Below you will find 14 crystals of the CsCl type. Their Poisson's ratio, elastic constant C12, lattice parameter a and shear modulus were computed with PET-OMAD-S in UPET.

| crystal | Poisson's ratio | C12 (GPa) | a (Å) | shear modulus (GPa) |
|---|---|---|---|---|
| TlHg | 0.458 | 31.8 | 3.757 | 2.78 |
| LaAu | 0.426 | 67.3 | 3.728 | 11.57 |
| VMo | 0.390 | 152.5 | 3.036 | 50.91 |
| ZnCu | 0.383 | 120.9 | 2.909 | 31.10 |
| InPd | 0.371 | 114.8 | 3.248 | 35.70 |
| LiPb | 0.329 | 25.4 | 3.509 | 13.03 |
| YAu | 0.329 | 69.1 | 3.547 | 34.43 |
| LiPd | 0.316 | 68.4 | 2.939 | 34.45 |
| GaRu | 0.310 | 161.2 | 2.988 | 89.58 |
| ScCu | 0.304 | 72.5 | 3.209 | 40.73 |
| RuSi | 0.302 | 146.8 | 2.909 | 113.56 |
| AlRu | 0.292 | 157.2 | 2.974 | 98.94 |
| BeNi | 0.291 | 148.7 | 2.585 | 86.41 |
| RbBr | 0.261 | 7.2 | 4.073 | 9.55 |

Crystals with a higher elastic constant C12 tend to have a higher shear modulus as well, though not in every case. Not every pair follows this. For VMo the elastic constant C12 is 152.5 GPa and the shear modulus is 50.91 GPa. For RuSi they are 146.8 GPa and 113.56 GPa. So the higher elastic constant C12 here comes with the lower shear modulus. We see the same kind of exception with ZnCu and LiPd. With 120.9 GPa, ZnCu has a higher elastic constant C12 than LiPd at 68.4 GPa, but ZnCu has a shear modulus of 31.10 GPa, which is lower than the 34.45 GPa found for LiPd. The 3 crystals that contain ruthenium have a mean shear modulus of 100.69 GPa. For the others the mean is 31.88 GPa.